## Computed maximum zone-centre phonon frequency without LO shift, formation energy and band gap of crystals that contain scandium

We calculate the maximum zone-centre phonon frequency without LO shift, formation energy and band gap of 8 crystals that contain scandium with optB88-vdW, using SIESTA, and collect the results below.

| crystal | max. phonon at Γ, no LO shift (cm⁻¹) | formation energy (eV/atom) | band gap (eV) |
|---|---|---|---|
| LiScO2 (P6_3/mmc) | 936 | −3.1968 | 3.8 |
| Sr2ScNbO6 (Fm-3m) | 840 | −3.5351 | 2.7 |
| ScBiTeSe2 (R3m) | 238 | −1.0475 | 0.9 |
| ScSbTeSe2 (R3m) | 245 | −1.0079 | 0.7 |
| Sc4GeTe7 (P-3m1) | 242 | −1.0811 | 0.6 |
| ScInN2 (P4/mmm) | 496 | −1.1237 | 0.3 |
| ScRhS (half-Heusler) | 243 | −1.1984 | 0.0 |
| ScRhSe (half-Heusler) | 216 | −1.0732 | 0.0 |

LiScO2 tops the table in maximum zone-centre phonon frequency without LO shift with 936 cm⁻¹. ScRhSe sits at the bottom with 216 cm⁻¹. In general, where the formation energy is higher, the maximum zone-centre phonon frequency without LO shift is lower.

One exception is ScSbTeSe2 compared with Sc4GeTe7. Its formation energy is higher (−1.0079 eV/atom against −1.0811 eV/atom), while its maximum zone-centre phonon frequency without LO shift is higher (245 cm⁻¹ against 242 cm⁻¹). For the 3 crystals that contain selenium, the maximum zone-centre phonon frequency without LO shift averages 233 cm⁻¹. The rest average 551 cm⁻¹.